# Results for point defects in crystals that contain selenium, gap between filled and empty levels and defect formation energy

Here are gap between filled and empty levels and defect formation energy for 8 point defects in crystals that contain selenium. Every value was calculated with PBE+D3(BJ), using VASP.

```
crystal      crystal structure                                             defect  gap between filled and empty levels (eV)  defect formation energy (eV)
W2Se3S                    P3m1   S-on-W antisite (next to 6 Se), cell of 24 atoms                                     0.000                           4.5
Ga2SeS                    P3m1  Ga-on-Se antisite (site 2 of 2), cell of 32 atoms                                     0.000                           3.1
GaSe                       R3m         Se vacancy (site 2 of 2), cell of 51 atoms                                     0.647                           2.7
Bi5SbTe5Se                P3m1         Bi vacancy (site 1 of 5), cell of 35 atoms                                     0.000                           1.7
Bi2Se3                    Pnma  Bi-on-Se antisite (site 2 of 3), cell of 40 atoms                                     0.000                           1.0
Bi4Sb2Te5Se               P3m1  Sb-on-Bi antisite (site 3 of 4), cell of 36 atoms                                     0.045                           0.3
Ga4Se3S                   P3m1   Se-on-S antisite (site 1 of 2), cell of 48 atoms                                     0.901                           0.2
AlInSe2                     Cm  Al-on-In antisite (site 1 of 3), cell of 36 atoms                                     1.183                          -0.4
```

By and large, the defect formation energy is lower for crystals whose gap between filled and empty levels is larger. An exception shows up with the Se vacancy in GaSe, whose gap between filled and empty levels of 0.647 eV is larger than that of the Bi-on-Se antisite in Bi2Se3 (0.000 eV). Its defect formation energy, 2.7 eV, is nonetheless higher than the 1.0 eV of the Bi-on-Se antisite in Bi2Se3. The 3 crystals that contain sulfur have a mean defect formation energy of 2.6 eV, the others one of 1.1 eV. Energies refer to neutral defects, with atoms exchanged with the pure elements.